## The maximum shift of a host atom, defect formation energy, outward shift of the neighbours and maximum gap near the Fermi level of point defects in crystals that contain gallium

Here we turn to 10 point defects in crystals that contain gallium. Their maximum shift of a host atom, defect formation energy, outward shift of the neighbours and maximum gap near the Fermi level, as calculated with PBE in VASP, are listed in the table that follows.

| crystal | crystal structure | defect | max. shift of a host atom (Å) | defect formation energy (eV) | mean outward shift of neighbours (Å) | max. gap near the Fermi level (eV) |
|---|---|---|---|---|---|---|
| AlGaB4N6 | P3m1 | Al-on-Ga antisite, cell of 48 atoms | 0.057 | -2.251 | 0.0 | 3.37 |
| ScAlGa2N4 | P3m1 | Al-on-Ga antisite (site 1 of 2), cell of 32 atoms | 0.056 | -1.806 | -0.1 | 2.50 |
| LaGa2BiO6 | R3 | Bi-on-Ga antisite (site 1 of 2), cell of 30 atoms | 0.998 | 3.504 | 0.2 | 2.20 |
| GaIn2BiO6 | R3 | In vacancy (site 1 of 2), cell of 29 atoms | 0.588 | 5.282 | 0.2 | 1.40 |
| Al3GaIn2N6 | P3m1 | N vacancy (site 6 of 6), cell of 35 atoms | 0.167 | 1.129 | -0.1 | 0.92 |
| GaInCdO4 | Imma | Cd vacancy, cell of 27 atoms | 0.158 | 5.162 | 0.1 | 0.75 |
| YSc2GaN4 | R3m | Sc-on-Y antisite, cell of 32 atoms | 0.091 | -0.607 | -0.1 | 0.58 |
| GaP | R-3m | P-on-Ga antisite, cell of 28 atoms | 0.140 | 2.734 | 0.0 | 0.42 |
| Ga2AsP | P-4m2 | As vacancy, +1% biaxial strain in the (001) plane, cell of 31 atoms | 0.324 | 3.264 | -0.2 | 0.26 |
| Al5GaAs6 | Pmm2 | As-on-Al antisite (site 1 of 3), cell of 24 atoms | 0.143 | 2.169 | 0.1 | 0.22 |

We can see a general tendency here: where the maximum shift of a host atom is larger, the defect formation energy is mostly higher as well. The tendency does not hold for the N vacancy in Al3GaIn2N6 and the P-on-Ga antisite in GaP. With a larger maximum shift of a host atom (0.167 Å against 0.140 Å), the N vacancy in Al3GaIn2N6 still has a lower defect formation energy (1.129 eV against 2.734 eV). In the table, the Bi-on-Ga antisite in LaGa2BiO6 has the largest maximum shift of a host atom and the Al-on-Ga antisite in ScAlGa2N4 the smallest, with values of 0.998 Å and 0.056 Å respectively.

Here the defects are neutral, and any atoms added or removed are exchanged with the pure elements when computing their energies.